Properties of crystals of space group P-3m1: transverse speed of sound, elastic constant C13, density and Young's modulus

Calculations with SevenNet-l3i5, performed in SevenNet, provide the transverse speed of sound, elastic constant C13, density and Young's modulus of the 10 crystals of space group P-3m1 shown below.

| crystal | transverse speed of sound (km/s) | C13 (GPa) | density (g/cm³) | Young's modulus (GPa) |
|---|---|---|---|---|
| Al2GaInO6 | 4.05 | 120.60 | 5.255 | 224.6 |
| Ba2SrHf3O9 | 3.51 | 102.15 | 7.882 | 242.2 |
| Ta2Co9W | 2.88 | 184.96 | 12.543 | 276.9 |
| SrCa2P2 | 2.85 | 25.41 | 2.651 | 54.5 |
| Co2Ir | 2.84 | 149.33 | 13.864 | 294.6 |
| Gd8Se3SO8 | 2.55 | 69.84 | 7.601 | 128.0 |
| Cr3NiAs4 | 2.55 | 81.04 | 6.748 | 115.6 |
| Dy2CF2 | 2.44 | 75.19 | 8.326 | 129.3 |
| MnNiBi2 | 1.64 | 64.74 | 10.206 | 73.1 |
| CoAgAs2 | 1.45 | 50.10 | 7.595 | 45.7 |

There is a general tendency for the elastic constant C13 to be higher when the Young's modulus is higher. Compared with Al2GaInO6, Ba2SrHf3O9 has a higher Young's modulus (242.2 GPa versus 224.6 GPa) but a lower elastic constant C13 (102.15 GPa versus 120.60 GPa), contrary to the general pattern.

The highest elastic constant C13 belongs to Ta2Co9W (184.96 GPa), the lowest to SrCa2P2 (25.41 GPa). Taken as a group, the 3 crystals that contain cobalt average 128.13 GPa in elastic constant C13. The others average 77.00 GPa.